# Calculated maximum zone-centre phonon frequency without LO shift and Debye temperature of crystals of space group Pm-3m

This table holds the maximum zone-centre phonon frequency without LO shift and Debye temperature that I calculated for 7 crystals of space group Pm-3m. The calculations were done with SevenNet-0 in SevenNet 0.13.0.

```
crystal  max. phonon at Γ, no LO shift (cm⁻¹)  elastic Debye temperature (K)
Sc3TiN4                                 439.2                            705
TaMo3C4                                 396.9                            343
Ca3PF3                                  388.4                            440
Co3PbC                                  303.4                            264
Sr3InO                                  250.6                            244
Ca3InO                                  226.7                            336
Ba3InO                                  179.2                            175
```

On the whole, a higher Debye temperature goes with a higher maximum zone-centre phonon frequency without LO shift in this table. This does not hold for Ca3PF3 and TaMo3C4. Although Ca3PF3 has the higher Debye temperature (440 K against 343 K), its maximum zone-centre phonon frequency without LO shift of 388.4 cm⁻¹ is lower than that of TaMo3C4, 396.9 cm⁻¹.